Table of maximum zone-centre phonon frequency without LO shift, minimum optical phonon frequency and mean nearest-neighbour distance for crystals of three elements

This memo reports maximum zone-centre phonon frequency without LO shift, minimum optical phonon frequency and mean nearest-neighbour distance for 6 crystals of three elements. All values come from rev-vdW-DF2 calculations in VASP.

\begin{tabular}{lrrrr}
\hline
crystal & structure & max. phonon at Γ, no LO shift (cm⁻¹) & min. optical phonon at Γ (cm⁻¹) & mean nearest-neighbour distance (Å) \\
\hline
MgSnO3 & R3m & 692.9 & 36 & 2.0324 \\
AlFe3C & Pm-3m & 692.0 & 163 & 2.0234 \\
GaSBr & Pmmn & 324.4 & -52 & 2.4603 \\
GePbC2 & P-6m2 & 760.7 & -275 & 2.0385 \\
La2GeCl2 & R-3m & 201.0 & 77 & 2.9678 \\
ScBN2 & P-3m1 & 900.7 & -66 & 1.8439 \\
\hline
\end{tabular}

At 2.9678 Å, the mean nearest-neighbour distance of La2GeCl2 is the largest in the set. ScBN2 has the smallest, 1.8439 Å. In general, where the mean nearest-neighbour distance is larger, the maximum zone-centre phonon frequency without LO shift is lower. GePbC2 and AlFe3C go the other way. GePbC2 has the larger mean nearest-neighbour distance, 2.0385 Å against 2.0234 Å, and still its maximum zone-centre phonon frequency without LO shift is higher, 760.7 cm⁻¹ against 692.0 cm⁻¹. The table lists imaginary phonon frequencies as negative values. Any such value shows that the structure is unstable in the form given here.